Below are bulk modulus and shear modulus for 7 crystals of space group P-62m. They come from calculations with PBE, carried out in VASP.

| crystal | bulk modulus (GPa) | shear modulus (GPa) |
|---|---|---|
| Li5Zn | 19.94 | 9 |
| Mg4PCl5 | 33.33 | 12 |
| Zr2HfTa3N6 | 290.29 | 167 |
| Mg4PBr5 | 27.73 | 10 |
| Mg6Te3Se2S | 53.70 | 23 |
| Mg4PI5 | 21.67 | 8 |
| NaS | 26.85 | 13 |

Zr2HfTa3N6 has the highest bulk modulus here, at 290.29 GPa, and Li5Zn the lowest, at 19.94 GPa. On the whole, the bulk modulus rises with the shear modulus: where the shear modulus is higher, the bulk modulus is mostly higher too.

Compare Li5Zn and Mg4PI5: shear modulus 9 GPa and 8 GPa, bulk modulus 19.94 GPa and 21.67 GPa. Here the crystal with the higher shear modulus has the lower bulk modulus, against the trend. The series Mg4PCl5 33.33 GPa, Mg4PBr5 27.73 GPa, Mg4PI5 21.67 GPa shows the bulk modulus decreasing with each step down the group.